This table brings together 10 crystals that contain copper and reports their volume per atom, formation energy and density, which we compute with PBEsol in VASP. We derive the mean atomic mass from the formula rather than from the calculations.

| crystal | structure | volume per atom (Å³) | formation energy (eV/atom) | density (g/cm³) | mean atomic mass (u) |
|---|---|---|---|---|---|
| Na3CuI4 | P-43m | 38.6 | -1.045 | 3.4 | 80 |
| Nb3AlCu2 | P4/mmm | 15.1 | -0.059 | 7.9 | 72 |
| NiCu2Sn | Pmn2_1 | 13.3 | -0.100 | 9.5 | 76 |
| Al6CuPt3Rh2 | Cmmm | 13.7 | -0.891 | 10.3 | 85 |
| Cu5RhMo2 | Amm2 | 12.8 | 0.245 | 10.0 | 77 |
| Fe2NiCu2 | Immm | 11.1 | 0.102 | 8.9 | 59 |
| Al6CuPt | P-6m2 | 15.6 | -0.230 | 5.6 | 53 |
| GaCuS2 | Pmn2_1 | 15.6 | -0.249 | 5.2 | 49 |
| LaCuAs2 | P4/nmm | 20.1 | -0.895 | 7.3 | 88 |
| GaCu2Au | Heusler | 13.7 | -0.095 | 11.9 | 98 |

The volume per atom ranges from 11.1 Å³ for Fe2NiCu2 to 38.6 Å³ for Na3CuI4. The formation energy and the volume per atom mostly move in opposite directions in this table. Compare Nb3AlCu2 with NiCu2Sn: the formation energy of Nb3AlCu2, -0.059 eV/atom, exceeds that of NiCu2Sn, -0.100 eV/atom, yet the volume per atom of Nb3AlCu2, 15.1 Å³, is larger than the 13.3 Å³ of NiCu2Sn. The comparison of Al6CuPt with Al6CuPt3Rh2 gives a further counterexample. Here Al6CuPt has the higher formation energy (-0.230 eV/atom against -0.891 eV/atom), and its volume per atom nonetheless is larger (15.6 Å³ against 13.7 Å³).